**The work function and surface energy of films with (010) faces**

For 11 films with (010) faces, the work function and surface energy were calculated with PBE using Quantum ESPRESSO 7.5, and the results are collected in the following table.

```json
[
  {"crystal": "Cu2PdPt(010)", "crystal structure": "C2/m", "film": "4.1 Å", "work function (eV)": 4.782, "surface energy (J/m²)": 1.77},
  {"crystal": "Fe5Ni(010)", "crystal structure": "Cmmm", "film": "12.1 Å", "work function (eV)": 4.748, "surface energy (J/m²)": 2.47},
  {"crystal": "CoIrSi2(010)", "crystal structure": "Pmc2_1", "film": "12.4 Å", "work function (eV)": 4.693, "surface energy (J/m²)": 2.68},
  {"crystal": "AlNi2As(010)", "crystal structure": "Pmc2_1", "film": "17.0 Å", "work function (eV)": 4.646, "surface energy (J/m²)": 1.02},
  {"crystal": "Al6Co(010)", "crystal structure": "Immm", "film": "5.6 Å", "work function (eV)": 4.370, "surface energy (J/m²)": 1.20},
  {"crystal": "HfTiSi2(010)", "crystal structure": "Pmc2_1", "film": "5.1 Å", "work function (eV)": 4.136, "surface energy (J/m²)": 2.31},
  {"crystal": "HfTiGe2(010)", "crystal structure": "Amm2", "film": "5.8 Å", "work function (eV)": 4.055, "surface energy (J/m²)": 1.56},
  {"crystal": "Ta5NbC6(010)", "crystal structure": "C2/m", "film": "9.5 Å", "work function (eV)": 4.003, "surface energy (J/m²)": 3.25},
  {"crystal": "ZrSi(010)", "crystal structure": "Pnma", "film": "9.5 Å", "work function (eV)": 3.505, "surface energy (J/m²)": 1.79},
  {"crystal": "Zr2CN(010)", "crystal structure": "C2/m", "film": "4.9 Å", "work function (eV)": 3.183, "surface energy (J/m²)": 3.08},
  {"crystal": "ZrHfNbN3(010)", "crystal structure": "Imm2", "film": "4.5 Å", "work function (eV)": 2.731, "surface energy (J/m²)": 1.34}
]
```

In this table, the surface energy and the work function show no clear relation to each other. Little separates Cu2PdPt(010) and ZrSi(010) in surface energy (1.77 J/m² and 1.79 J/m²), but their work function clearly differs, at 4.782 eV and 3.505 eV respectively.